Calculated formation energy and band gap on the k-point mesh of crystals of space group Cmcm

The formation energy and band gap on the k-point mesh in this table belong to 10 crystals of space group Cmcm and result from calculations with PBE+U in VASP. Zero stands for any gap under 0.1 eV.

| crystal | formation energy (eV/atom) | gap on the k-point mesh (eV) |
|---|---|---|
| La3VO7 | -3.46 | 1.76 |
| V2AlF9 | -3.44 | 2.32 |
| VCrO3F | -2.56 | 0.79 |
| TiMn2O5 | -2.52 | 0.00 |
| MnGa2O5 | -2.04 | 0.77 |
| Cs2KMn2O4 | -1.72 | 0.00 |
| RbGd2Ag3Te5 | -1.07 | 0.96 |
| GdGaNi2Si2 | -0.57 | 0.00 |
| Eu5Zn2Ga7 | -0.46 | 0.00 |
| EuCo5As3 | -0.40 | 0.00 |

In general, a higher formation energy goes with a smaller band gap on the k-point mesh in this table. The tendency breaks for RbGd2Ag3Te5 and TiMn2O5. With -1.07 eV/atom against -2.52 eV/atom, the formation energy of RbGd2Ag3Te5 is higher, yet its band gap on the k-point mesh (0.96 eV) is larger than that of TiMn2O5 (0.00 eV).

Of all entries, EuCo5As3 shows the highest formation energy (-0.40 eV/atom) and La3VO7 the lowest (-3.46 eV/atom). The mean formation energy is -3.15 eV/atom for the 3 crystals that contain vanadium and -1.25 eV/atom for the rest.